For 8 films with (001) faces that contain copper we tabulate the mean nearest-neighbour distance and surface energy. These are computed results, obtained with MEAM using LAMMPS.

\begin{tabular}{lrrrr}
\hline
crystal & crystal structure & film & mean nearest-neighbour distance (Å) & surface energy (J/m²) \\
\hline
Cu2Pt(001) & I4/mmm & 4.9 Å & 2.5807 & 1.18 \\
Cu(001) & fcc & 8.9 Å & 2.5206 & 1.37 \\
CoCu5(001) & P2/m & 6.2 Å & 2.5155 & 1.20 \\
CoCu2(001) & I4/mmm & 16.8 Å & 2.5151 & 1.39 \\
NiCu6(001) & C2/m & 7.6 Å & 2.5015 & 1.44 \\
Cu4Pt(001) & Immm & 6.5 Å & 2.5008 & 1.36 \\
NiCu4(001) & C2/m & 5.4 Å & 2.4843 & 1.42 \\
Ni2Cu3(001) & C2/m & 8.0 Å & 2.4523 & 1.83 \\
\hline
\end{tabular}

The mean nearest-neighbour distance and the surface energy tend to move in opposite directions: a larger mean nearest-neighbour distance mostly goes with a lower surface energy. One case running against this is CoCu2(001), whose mean nearest-neighbour distance (2.5151 Å) exceeds that of Cu4Pt(001) (2.5008 Å) while its surface energy (1.39 J/m²) is higher than that of Cu4Pt(001) (1.36 J/m²). Averaged over the 3 crystals that contain nickel, the surface energy is 1.56 J/m². For the remaining crystals it is 1.30 J/m².